**Poisson's ratio, bulk modulus and volume per atom across a set of crystals that contain zirconium**

Each row of the table is one of 9 crystals that contain zirconium, and the columns give the Poisson's ratio, bulk modulus and volume per atom. These values were obtained by calculation with PET-OMat-S in UPET.

```
crystal              Poisson's ratio  bulk modulus (GPa)  volume per atom (Å³)
Zr2HfN3 (P6_3/mmc)            0.2516               235.7                12.008
ZrTi3Si4Ge4 (C222)            0.2093               118.8                15.809
Zr3BiN (Cmcm)                 0.3253               108.7                19.351
Zr6HfVN8 (P2/m)               0.2698               237.5                11.725
ZrTiMo2O8 (C222)              0.3863               165.6                13.329
Zr4Ni3PdSn4 (P-43m)           0.2697               120.7                19.934
Zr3Hf3AlSn (R-3)              0.3032                98.2                21.512
ZrGeO4 (Cmmm)                 0.2872               196.2                11.464
Zr2TaNbC2N2 (Pc)              0.2581               255.7                11.815
```

A crystal with a larger volume per atom will, more often than not, have a lower bulk modulus. Not every pair follows this rule. Zr2TaNbC2N2 has a larger volume per atom than ZrGeO4 (11.815 Å³ against 11.464 Å³), yet its bulk modulus is higher: 255.7 GPa against 196.2 GPa. Of all the crystals listed, Zr2TaNbC2N2 has the highest bulk modulus and Zr3Hf3AlSn the lowest bulk modulus, with 255.7 GPa and 98.2 GPa. If we take only the crystals that contain nitrogen, there are 4 of them, and their mean bulk modulus is 209.4 GPa. The remaining ones come to 139.9 GPa.